Below you will find 10 crystals of two elements, each with its elastic constant C44, formation energy and shear modulus as calculated in UPET with PET-OMat-S+D3(BJ).

```
crystal	structure	C44 (GPa)	formation energy (eV/atom)	shear modulus (GPa)
Sn3N4	I-43d	70.8	0.1430	31.19
InAs	zinc blende	34.7	-0.1662	25.71
Ge3N4	I-43d	141.2	-0.1663	96.62
CdTe	wurtzite	10.3	-0.3515	12.22
InS	P6_3/mmc	10.8	-0.6042	17.79
ZnSe	zinc blende	38.5	-0.6573	27.39
ZnS	zinc blende	47.0	-0.8750	33.10
Si3N4	I-43d	219.1	-1.2080	162.46
HfSe2	CdI2 type	16.9	-1.3410	28.77
MgCl2	R-3m	8.3	-2.1545	15.61
```

There is a tendency for a higher elastic constant C44 to go with a higher shear modulus. It is a tendency, not a strict rule. An example that does not fit is Sn3N4, whose elastic constant C44 of 70.8 GPa is higher than the 47.0 GPa of ZnS, while its shear modulus, at 31.19 GPa, is lower than the 33.10 GPa of ZnS.